**Calculated mean nearest-neighbour distance, surface energy, density of states near the Fermi level and work function of films that contain silicon**

For 15 films that contain silicon, the mean nearest-neighbour distance, surface energy, density of states near the Fermi level and work function below were calculated with PBE in GPAW.

\begin{tabular}{lrrrrrr}
\hline
crystal & crystal structure & film & mean nearest-neighbour distance (Å) & surface energy (J/m²) & DOS within 0.2 eV of the Fermi level (states/eV per atom) & work function (eV) \\
\hline
NiSi2(111) & fluorite & 12.6 Å & 2.3409 & 0.99 & 0.33 & 4.55 \\
Ni2SiGe(010) & Pmn2\_1 & 16.2 Å & 2.3267 & 1.64 & 0.45 & 4.68 \\
Co2NiSi6(100) & Immm & 5.7 Å & 2.3129 & 1.62 & 0.50 & 4.88 \\
Pt4SiGe(010) & C2/m & 4.0 Å & 2.4189 & 1.35 & 0.50 & 5.23 \\
HfTiSi2(010) & P2\_1/m & 5.6 Å & 2.5029 & 1.82 & 0.51 & 3.94 \\
WSi2(100) & I4/mmm & 9.7 Å & 2.5755 & 2.65 & 0.52 & 4.91 \\
TaW2Si6(001) & Fmmm & 6.9 Å & 2.5561 & 2.18 & 0.55 & 4.48 \\
WMoSi4(100) & C2/m & 7.9 Å & 2.5509 & 2.35 & 0.55 & 4.48 \\
TiTaSi2(010) & Immm & 4.5 Å & 2.5915 & 1.26 & 0.59 & 3.76 \\
WSiGe(110) & I4mm & 9.2 Å & 2.5610 & 1.93 & 0.62 & 4.37 \\
TiPtSiGe(010) & Pmc2\_1 & 6.5 Å & 2.4853 & 1.33 & 0.62 & 4.75 \\
TiPdSi2(010) & P2\_1/m & 3.5 Å & 2.4592 & 1.32 & 0.74 & 4.55 \\
Ti2SiTe6(010) & C2/m & 5.4 Å & 2.6455 & 0.46 & 0.89 & 4.83 \\
TiSi2(001) & Fddd & 6.4 Å & 2.5459 & 1.91 & 0.94 & 3.78 \\
Zr3Si2(100) & P4/mbm & 3.6 Å & 2.6539 & 2.27 & 1.23 & 3.63 \\
\hline
\end{tabular}

As a tendency, the mean nearest-neighbour distance is larger where the density of states near the Fermi level is higher. TiPdSi2(010) and WSi2(100) go against it. Although the density of states near the Fermi level of TiPdSi2(010) (0.74 states/eV per atom) is higher than that of WSi2(100) (0.52 states/eV per atom), its mean nearest-neighbour distance (2.4592 Å) is smaller than the 2.5755 Å of WSi2(100). At 2.6539 Å, the mean nearest-neighbour distance of Zr3Si2(100) is the largest. At 2.3129 Å, that of Co2NiSi6(100) is the smallest.